Calculated Young's modulus, mean nearest-neighbour distance and Poisson's ratio of crystals that contain cadmium

For 9 crystals that contain cadmium, the Young's modulus, mean nearest-neighbour distance and Poisson's ratio were calculated with UPET at the PET-MAD-S 1.6 level. The results are given in the table.

```
crystal         structure  Young's modulus (GPa)  mean nearest-neighbour distance (Å)  Poisson's ratio
CdAg            CsCl type                   42.3                                 2.90             0.41
Cd6Te5S             P-4m2                   36.5                                 2.77             0.35
Zn3Cd2SeS4             Cm                   66.1                                 2.39             0.33
Cs2CdAu4S4           Ibam                   24.5                                 2.57             0.36
Mg2CdHg2Te5          C222                   29.3                                 2.81             0.37
MgCdHgTe3            P3m1                   26.7                                 2.82             0.38
ZnCd3Te2S2           Cmm2                   47.0                                 2.53             0.34
Zn2CdHgS4              Cm                   56.1                                 2.39             0.35
Mg2Zn3Cd2HgTe8         Cm                   43.1                                 2.70             0.32
```

A tendency is observed for the Poisson's ratio to be higher where the mean nearest-neighbour distance is larger. Not every pair fits. For Mg2Zn3Cd2HgTe8 the mean nearest-neighbour distance is 2.70 Å and the Poisson's ratio is 0.32. For Zn2CdHgS4 they are 2.39 Å and 0.35. The Poisson's ratio of Mg2Zn3Cd2HgTe8 is lower, although its mean nearest-neighbour distance is larger. The extremes of the Poisson's ratio are given by CdAg with 0.41 at the upper end and by Mg2Zn3Cd2HgTe8 with 0.32 at the lower end.